# Table of mean nearest-neighbour distance and density for crystals that contain gallium

This table contains 14 crystals that contain gallium. Their mean nearest-neighbour distance and density were not taken from experiment but calculated with MACE-MPA-0 in MACE. The column for the mean atomic mass is derived from the chemical formula of each crystal.

```
crystal      structure  mean nearest-neighbour distance (Å)  mean atomic mass (u)  density (g/cm³)
GaAl3N4             Pm                               1.9097                    26             3.92
AlGaBP3         C222_1                               2.1418                    33             3.18
Al3GaSbAs3        Pmm2                               2.5065                    62             4.14
LiGaSe2           Ibam                               2.5198                    59             3.79
AlGa2In2As5       Imm2                               2.5354                    77             4.92
GaCu3             Pmmm                               2.5844                    65             8.48
MnGaNiPt         F-43m                               2.6195                    95            11.35
LaGa6Pd         P4/mmm                               2.6602                    83             6.98
EuAl2GaAs         P3m1                               2.6690                    70             5.09
Al3GaSb4          P3m1                               2.6862                    80             4.43
GaIn2Bi2P        I-4m2                               2.6988                   125             6.34
GaPt7            Fm-3m                               2.7963                   179            19.27
YGa5            P6/mmm                               2.8023                    73             6.01
Ca3Ga            Fm-3m                               3.4015                    47             2.60
```

The mean atomic mass and the density largely increase together: the higher the density, the higher the mean atomic mass in most cases. Against this tendency, the mean atomic mass of GaCu3 (65 u) is lower than that of Al3GaSb4 (80 u), even though the density of GaCu3 (8.48 g/cm³) is higher than that of Al3GaSb4 (4.43 g/cm³). The lower density of Al3GaSb4 compared with GaCu3 is explained by its volume per atom, 29.890 Å³ against 12.749 Å³, which outweighs its heavier atoms. The 6 crystals that contain aluminium have a mean density of 4.28 g/cm³, the remaining ones a mean of 8.10 g/cm³.